# Crystals of three elements: minimum direct gaps

I calculated the minimum direct gaps of 11 crystals of three elements with PBE+SOC, using SIESTA 5.4.2, and put the results in the table below. Before these calculations, the geometries had already been relaxed with PBE. I didn't compute the mean atomic mass. It is simply worked out from the formula.

```
crystal          structure  minimum direct gap (eV)  mean atomic mass (u)
GaSbN2                P3m1                    0.618                    55
Be2Cd3S5               R3m                    1.749                    52
ZrSnO4               P-4m2                    1.734                    46
HfSnO4               P-4m2                    1.782                    60
Al4Sb3As             P-43m                    0.769                    69
SiPbO3    cubic perovskite                    2.964                    57
SrZrO3    cubic perovskite                    3.509                    45
SrHfO3    cubic perovskite                    3.830                    63
GeSnO4               P-4m2                    0.589                    43
AlGa3O6                 Cm                    2.400                    33
SrTiO3    cubic perovskite                    2.156                    37
```

I get the largest minimum direct gap for SrHfO3, 3.830 eV, and the smallest minimum direct gap for GeSnO4, 0.589 eV. As far as I can tell, the minimum direct gap doesn't follow the mean atomic mass here, in either direction. Averaged over the 3 crystals that contain strontium, the minimum direct gap is 3.165 eV. For the rest it is 1.576 eV. Replacing one element by the next one down its group (SrTiO3 2.156 eV, SrZrO3 3.509 eV, SrHfO3 3.830 eV) raises the minimum direct gap every time.